Worked example: density and mean nearest-neighbour distance of crystals of four elements

Consider the following 15 crystals of four elements. Their density and mean nearest-neighbour distance were calculated using CP2K 2026.2 at the PBE level, and the results are given in the table. The mean atomic mass is not a result of the calculations. It follows directly from the chemical formula.

```
crystal      structure  density (g/cm³)  mean nearest-neighbour distance (Å)  mean atomic mass (u)
NbMo2CN2          P3m1            8.437                                 2.19                  54.1
MgSn2Se2S        P-3m1            4.958                                 2.88                  75.3
Bi4TeSO4        P4/nmm            8.818                                 2.56                 106.0
AlIn3Sb2As2         Cm            5.015                                 2.68                  95.6
K6CrIrF12         R-3m            3.264                                 2.26                  35.3
Zr2InFeCo         Cmmm            7.812                                 2.59                  82.4
AlIn3Sb3As        Pmm2            5.053                                 2.75                 101.5
Rb4PdPtF12        R-3m            4.181                                 2.22                  48.4
NaLiGe4N6           Cm            4.622                                 1.90                  33.7
AlGaSbAs          P3m1            4.486                                 2.55                  73.3
AlGa3As2P2          Cm            4.152                                 2.42                  56.0
AlGaCoPd          P4mm            8.153                                 2.54                  65.5
AlGa3Sb3As          Cm            4.886                                 2.60                  84.5
TiNbAlC          P-3m1            5.204                                 2.33                  44.9
Ti2VCN2           Immm            5.451                                 2.10                  31.1
```

The mean atomic mass and the mean nearest-neighbour distance broadly rise together: the crystals with a higher mean atomic mass are, for the most part, those with a larger mean nearest-neighbour distance. This does not hold for every pair. Although the mean atomic mass of Bi4TeSO4 (106.0 u) is higher than that of MgSn2Se2S (75.3 u), the mean nearest-neighbour distance of Bi4TeSO4 is smaller: 2.56 Å against 2.88 Å. At one end of the range of mean nearest-neighbour distances stands MgSn2Se2S, with 2.88 Å. At the other end is NaLiGe4N6, with 1.90 Å.